The density and volume per atom below were calculated for 10 crystals that contain antimony with PBEsol, using VASP 6.6.1.

```
crystal,structure,density (g/cm³),volume per atom (Å³)
SrBiSb,P4/nmm,6.67,34.71
LiSbTe2,Pmma,5.81,27.42
AlIn3SbAsP2,Pm,4.86,26.90
AlGaInSbAs2,Pm,5.04,26.55
Ga4In2Sb3AsP2,P1,5.32,26.29
AlBiSbAs,R3m,7.24,24.80
Al6Sb2As3P,Cm,3.74,24.44
AlGa2Sb3,C2/m,6.50,22.64
Cs2Al2Sb2O7,P-3m1,4.46,19.35
RhSbS,P2_13,7.87,18.05
```

Density ranges from 3.74 g/cm³ for Al6Sb2As3P to 7.87 g/cm³ for RhSbS. No clear link between volume per atom and density appears here. To get the density in g/cm³, divide the mean atomic mass (u) by the volume per atom (Å³) and multiply by 1.6605.